Below are 8 films with (110) faces. For each one, Quantum ESPRESSO calculations at the HSE06 level give the electron affinity, ionisation energy and band gap shown. Before these calculations, another method, r2SCAN, relaxed the structures.

```
crystal     crystal structure             film  electron affinity (eV)  ionisation energy (eV)  band gap (eV)
LiCl(110)           rock salt            5.4 Å                    1.50                   7.228          5.728
LaVO4(110)           I4_1/amd           10.5 Å                    3.81                   8.174          4.366
NaHS(110)              P2_1/m            8.7 Å                    1.49                   5.733          4.245
Ba2S3(110)             I4_1md            4.2 Å                    2.07                   4.837          2.767
SrH2(110)            fluorite            8.3 Å                    1.38                   3.986          2.607
Si(110)                  Ia-3  7.0 Å, H-capped                    3.30                   5.099          1.803
BP(110)           zinc blende            6.4 Å                    4.87                   6.299          1.427
NbN(110)               I4_1md            7.1 Å                    2.35                   2.871          0.525
```

As the ionisation energy rises, the band gap tends to rise too. BP(110) and Ba2S3(110) go against the tendency. The ionisation energy of BP(110) is higher (6.299 eV, compared with 4.837 eV), and still its band gap is smaller: 1.427 eV compared with 2.767 eV. The band gap ranges from 0.525 eV for NbN(110) up to 5.728 eV for LiCl(110).